We calculated the maximum gap near the Fermi level and change in volume per atom of 13 barium-doped crystals with PBEsol. The calculations used Quantum ESPRESSO. The table gives the results.

\begin{tabular}{lrrrr}
\hline
crystal & crystal structure & defect & max. gap near the Fermi level (eV) & change in volume (\%) \\
\hline
Sr6GaN5 & P6\_3/mcm & Ba-doped, cell of 24 atoms & 0.253 & 1.6 \\
YSc3InN5 & I4mm & Ba-doped, cell of 50 atoms & 0.343 & 2.7 \\
Sr4As2O & I4/mmm & Ba-doped, cell of 35 atoms & 1.059 & 0.9 \\
Rb2PdCl6 & Fm-3m & Ba-doped, cell of 36 atoms & 1.144 & -2.8 \\
Mg2C3 & Pnnm & Ba-doped, cell of 30 atoms & 1.270 & 6.1 \\
Sr3Sc2O6 & I4/mmm & Ba-doped, cell of 33 atoms & 2.373 & 1.9 \\
NaLiNb2O6 & R3 & Ba-doped, cell of 40 atoms & 2.484 & 4.5 \\
RbH & rock salt & Ba-doped, cell of 54 atoms & 2.535 & -0.2 \\
La2TiZnO6 & R-3 & Ba-doped, cell of 30 atoms & 3.058 & 0.7 \\
CsCdF3 & cubic perovskite & Ba-doped, cell of 40 atoms & 3.093 & 1.0 \\
RbI & CsCl type & Ba-doped, cell of 32 atoms & 3.372 & -0.3 \\
Y2TaNbO8 & C2 & Ba-doped, cell of 24 atoms & 3.641 & 6.2 \\
Cs2ClF & R-3m & Ba-doped, −1.2\% biaxial strain in the (0001) plane, cell of 28 atoms & 4.902 & -0.7 \\
\hline
\end{tabular}

Maximum gap near the Fermi level and change in volume per atom vary without a clear pattern across the table.